Electron affinity, band gap and ionisation energy in a set of films that contain sulfur

The table below lists electron affinity, band gap and ionisation energy for 17 films that contain sulfur, all calculated with PBE in VASP. Structures came from an earlier relaxation with PBEsol.

\begin{tabular}{lrrrrr}
\hline
crystal & crystal structure & film & electron affinity (eV) & band gap (eV) & ionisation energy (eV) \\
\hline
SrSnS3(010) & Pnma & 5.8 Å & 4.489 & 1.64 & 6.13 \\
Mg2Zn2CdS5(11-20) & R3m & 5.9 Å & 3.406 & 2.61 & 6.02 \\
ZnS(110) & zinc blende & 17.1 Å & 3.634 & 2.38 & 6.02 \\
AgGaS2(110) & I-42d & 6.0 Å & 4.212 & 1.79 & 6.00 \\
SnSO(001) & P2\_13 & 5.7 Å & 5.412 & 0.58 & 6.00 \\
MgZn4S5(100) & I-4 & 8.6 Å & 4.215 & 1.77 & 5.99 \\
Cd2SeS(11-20) & P3m1 & 6.3 Å & 3.986 & 1.93 & 5.92 \\
ZnCd2SeS2(010) & Imm2 & 12.2 Å & 4.186 & 1.51 & 5.70 \\
PdS2(010) & Pbca & 5.6 Å & 4.809 & 0.70 & 5.50 \\
InTlS2(11-20) & R-3m & 7.7 Å & 4.430 & 1.05 & 5.48 \\
GaCuSeS(010) & Cc & 11.5 Å & 4.109 & 1.10 & 5.21 \\
PdPtSe2S2(001) & P2\_1/c & 11.2 Å & 4.786 & 0.24 & 5.03 \\
Pb3Te2S(100) & I4/mmm & 8.9 Å & 3.946 & 0.72 & 4.67 \\
Pb5TeSeS3(11-20) & R3m & 8.6 Å & 3.458 & 1.18 & 4.64 \\
Ge5Te4S(010) & Cm & 8.2 Å & 4.008 & 0.62 & 4.63 \\
Pb2TeS(010) & C2/m & 11.0 Å & 4.224 & 0.22 & 4.44 \\
Sn3Se2S(10-10) & P-3m1 & 14.4 Å & 4.165 & 0.23 & 4.40 \\
\hline
\end{tabular}

In general, a larger band gap comes with a higher ionisation energy in this table. Not every crystal follows the trend. For Pb5TeSeS3(11-20) the band gap is 1.18 eV, larger than the 0.58 eV of SnSO(001), and still its ionisation energy (4.64 eV) is lower than that of SnSO(001) (6.00 eV). The highest ionisation energy in the table belongs to SrSnS3(010) at 6.13 eV, and the lowest to Sn3Se2S(10-10) at 4.40 eV. The 4 crystals that contain tellurium have a mean ionisation energy of 4.59 eV, the others one of 5.65 eV.